Calculated with r2SCAN+D3(BJ) in VASP, the density of states near the Fermi level, Fermi velocity and formation energy of 7 crystals of two elements are collected in the table below.

| crystal | DOS within 0.2 eV of the Fermi level (states/eV per atom) | mean Fermi velocity (×10⁵ m/s) | formation energy (eV/atom) |
|---|---|---|---|
| HgBr (rock salt) | 0.56 | 6.531 | −0.3309 |
| WP2 (I4/mmm) | 0.51 | 7.377 | 0.0266 |
| GaSe (NiAs type) | 0.27 | 8.721 | −0.3818 |
| CuTe (NiAs type) | 0.46 | 7.711 | 0.0077 |
| SiC (WC type) | 0.26 | 11.439 | 1.0725 |
| YBr (P-3m1) | 1.38 | 2.013 | −1.5025 |
| AsTe (NiAs type) | 0.53 | 9.302 | 0.2360 |

Taken over the whole table, a higher Fermi velocity is mostly found together with a higher formation energy. The tendency does not hold for WP2 and GaSe. Of the two, WP2 has the higher formation energy (0.0266 eV/atom against −0.3818 eV/atom), while its Fermi velocity is lower: 7.377 ×10⁵ m/s against 8.721 ×10⁵ m/s. The highest formation energy in the table belongs to SiC (1.0725 eV/atom), the lowest to YBr (−1.5025 eV/atom).